Effective electron mass, formation energy and band gap of crystals that contain aluminium

Below are the effective electron mass, formation energy and band gap of 7 crystals that contain aluminium. They were calculated with the unnamed code, using r2SCAN.

| crystal | structure | electron mass (mₑ) | formation energy (eV/atom) | band gap (eV) |
|---|---|---|---|---|
| AlGa10InAs2P10 | P1 | 0.3 | -0.34 | 0.8 |
| Sc2AlGa3As6 | P31m | 0.1 | -0.63 | 1.2 |
| K2AlInTe4 | I-42m | 0.4 | -0.93 | 1.7 |
| Al7As5P2 | R3m | 0.3 | -0.66 | 1.7 |
| Al3Ga2InP6 | Cm | 0.3 | -0.59 | 1.8 |
| Zn3AlInO6 | R3m | 0.3 | -2.05 | 1.9 |
| ScAlSb2O6 | R3m | 0.5 | -2.39 | 3.7 |

Crystals with a higher formation energy mostly had a smaller band gap. Al3Ga2InP6 was an exception when compared with K2AlInTe4. Its formation energy was higher, -0.59 eV/atom against -0.93 eV/atom, and yet its band gap was larger, 1.8 eV against 1.7 eV.

Of all entries, the band gap of ScAlSb2O6 was largest (3.7 eV), and that of AlGa10InAs2P10 was smallest (0.8 eV). Of the entries, 3 contain arsenic. Their mean band gap was 1.2 eV, compared with 2.3 eV for the others.